### A survey of band gap, volume per atom and density in crystals that contain barium

The table below lists the calculated band gap, volume per atom and density of 7 crystals that contain barium, obtained with PBE+U in VASP. The mean atomic mass is included for reference. It follows from the formula and is not an outcome of the calculations.

```
crystal                    band gap (eV)  volume per atom (Å³)  mean atomic mass (u)  density (g/cm³)
BaTiAl2O6 (R32)                      1.5                  11.1                 33.52              5.0
BaZrAl2O6 (R32)                      3.0                  11.1                 37.85              5.7
BaAl2SnO6 (R32)                      0.3                  11.4                 40.60              5.9
BaHfAl2O6 (R32)                      3.2                  11.1                 46.58              7.0
BaTiO3 (Pm)                          2.1                  13.4                 46.64              5.8
BaPbO3 (cubic perovskite)            0.0                  16.5                 78.51              7.9
BaPd2As2 (P4/mmm)                    0.0                  22.5                100.00              7.4
```

Broadly, crystals with a larger band gap tend to have a smaller volume per atom. Still, there are departures from the trend, such as BaTiO3 and BaTiAl2O6. Here BaTiO3 has the larger band gap, at 2.1 eV against 1.5 eV, while its volume per atom is larger, at 13.4 Å³ against 11.1 Å³. Down the group, the band gap increases step by step: BaTiAl2O6 1.5 eV, BaZrAl2O6 3.0 eV, BaHfAl2O6 3.2 eV.